This brief covers 9 point defects in crystals that contain tantalum. Their change in volume per atom and substitution energy, as listed in the table, were calculated with PBEsol in Quantum ESPRESSO 7.5.

| crystal | crystal structure | defect | change in volume (%) | substitution energy (eV) |
|---|---|---|---|---|
| TiTaCN | R3m | Se-doped, cell of 28 atoms | 4.83 | 3.187 |
| TaGe2B | P3m1 | P-doped, cell of 36 atoms | -0.49 | -0.153 |
| TaWN2 | P-6m2 | P-doped, cell of 36 atoms | 2.71 | 2.131 |
| HfTa2NbN4 | P-6m2 | Zr-doped, cell of 32 atoms | 0.18 | -0.046 |
| TaAlRu2 | P4/mmm | Ag-doped, cell of 32 atoms | 0.97 | 2.273 |
| TaCo2Ru | P4/mmm | Pd-doped, cell of 32 atoms | 0.16 | -0.272 |
| TaC | rock salt | Sc-doped, cell of 54 atoms | 0.16 | -0.947 |
| TiTa2C3 | P-3m1 | Ge-doped, cell of 24 atoms | 5.00 | 4.269 |
| TaMo | CsCl type | Nb-doped, cell of 32 atoms | 0.01 | 0.126 |

The substitution energy ranges from -0.947 eV for Sc-doped TaC to 4.269 eV for Ge-doped TiTa2C3. In general, the substitution energy is higher where the change in volume per atom is larger, although the trend is not strict. The tendency does not hold for Sc-doped TaC and P-doped TaGe2B. Although Sc-doped TaC has a larger change in volume per atom (0.16 %, against -0.49 % for P-doped TaGe2B), its substitution energy of -0.947 eV is lower than the -0.153 eV of P-doped TaGe2B.

Defect energies are stated for neutral defects, with atoms exchanged with the pure elements.